Computed values for films that contain oxygen: minimum direct gap, surface energy and ionisation energy

This table covers 8 films that contain oxygen. For each, the minimum direct gap, surface energy and ionisation energy were computed with r2SCAN. VASP 6.6.1 was used.

```
crystal,crystal structure,film,minimum direct gap (eV),surface energy (J/m²),ionisation energy (eV)
LuVO4(110),I4_1/amd,5.0 Å,3.44,0.9,7.94
NaSbO3(11-20),R-3,8.0 Å,2.52,1.3,7.21
AlInO3(11-20),R3c,10.3 Å,2.40,1.5,6.82
RbSrCO3F(11-20),P-6m2,7.9 Å,4.19,0.5,5.49
K2HBrO(100),P2_1/m,6.3 Å,3.98,0.2,4.70
SrGeTeO6(11-20),P312,10.2 Å,2.32,1.3,7.10
LiNbO2(11-20),P6_3/mmc,4.3 Å,0.43,2.4,2.98
MgO(001),rock salt,8.4 Å,4.24,1.1,5.45
```

At the top of the range in minimum direct gap stands MgO(001), with 4.24 eV. At the bottom stands LiNbO2(11-20), with 0.43 eV. Crystals with a higher surface energy mostly have a smaller minimum direct gap. This is a tendency, not a strict rule. One exception is MgO(001) compared with K2HBrO(100): MgO(001) has the higher surface energy of the two (1.1 J/m² against 0.2 J/m²), yet its minimum direct gap is larger (4.24 eV against 3.98 eV).